## Films with (10-10) faces: computed electron affinity, ionisation energy and band gap

The table below covers 14 films with (10-10) faces. Its columns give the electron affinity, ionisation energy and band gap. None of these values was measured. They come from PBE calculations in Quantum ESPRESSO.

```
crystal,crystal structure,film,electron affinity (eV),ionisation energy (eV),band gap (eV)
ScAl4N5(10-10),–,"14 Å, Sc at the surface",1.9,3.59,1.644
C(10-10),P6_3/mmc,"4.4 Å, H-capped",1.1,3.64,2.568
GeC(10-10),wurtzite,"11.3 Å, H-capped",1.8,4.40,2.606
SiGe3(10-10),P6_3mc,"7.0 Å, H-capped",3.6,4.60,1.029
HgTe(10-10),P3_121,6.8 Å,4.2,4.80,0.596
TiTl2As2S6(10-10),P-3,5.7 Å,3.9,4.87,0.948
SiC(10-10),wurtzite,"21.4 Å, H-capped",2.5,4.92,2.463
Zn3CdO4(10-10),–,"11 Å, Cd at the surface",4.6,5.06,0.450
MgO(10-10),P6_3/mmc,15.2 Å,2.2,5.26,3.088
CdTe(10-10),wurtzite,4.0 Å,3.7,5.37,1.687
CsTlI2(10-10),P-3m1,4.5 Å,2.6,5.40,2.770
HgS(10-10),wurtzite,7.4 Å,4.9,5.58,0.659
ZnO(10-10),–,"11 Å, Zn at the surface",4.9,5.82,0.941
Cd2SeS(10-10),–,"8 Å, S at the surface",4.5,5.95,1.470
```

Compare the ionisation energy with the electron affinity. On the whole, a higher ionisation energy comes with a larger electron affinity. The tendency does not always hold. For MgO(10-10) the ionisation energy is 5.26 eV, for HgTe(10-10) it is 4.80 eV. The electron affinity of MgO(10-10) is 2.2 eV, which is smaller than the 4.2 eV of HgTe(10-10). The ionisation energy spans a range from 3.59 eV for ScAl4N5(10-10) to 5.95 eV for Cd2SeS(10-10). The 3 crystals that contain carbon have a mean ionisation energy of 4.32 eV. For the others the mean is 5.12 eV.